The electron affinity and minimum direct gap of 8 sheets that contain selenium were calculated with r2SCAN by means of GPAW. The values are reported in the table below. The geometries had been obtained in advance by relaxation with PBE+D3(BJ).

```
crystal                            form  electron affinity (eV)  minimum direct gap (eV)
WSe2                       single layer                   3.484                     1.79
InSe            turned 180°, Se over In                   4.479                     1.50
PtSe2                          2 layers                   4.689                     0.94
HfSe2                          5 layers                   5.095                     1.70
ZrSe2                          4 layers                   5.311                     1.33
SnSe2     parallel, Se over a deeper Se                   5.320                     1.22
Hf2TiSe6                       2 layers                   5.328                     0.81
TiSeS                      single layer                   5.724                     1.17
```

The largest electron affinity in the table is found for TiSeS (5.724 eV), and the smallest electron affinity for WSe2 (3.484 eV). As a rule, though not without exceptions, the crystals with the larger minimum direct gaps are those with the smaller electron affinities. An exception is provided by ZrSe2 and PtSe2. The minimum direct gap is larger for ZrSe2, at 1.33 eV compared with 0.94 eV, yet the electron affinity of ZrSe2 is larger, at 5.311 eV compared with 4.689 eV.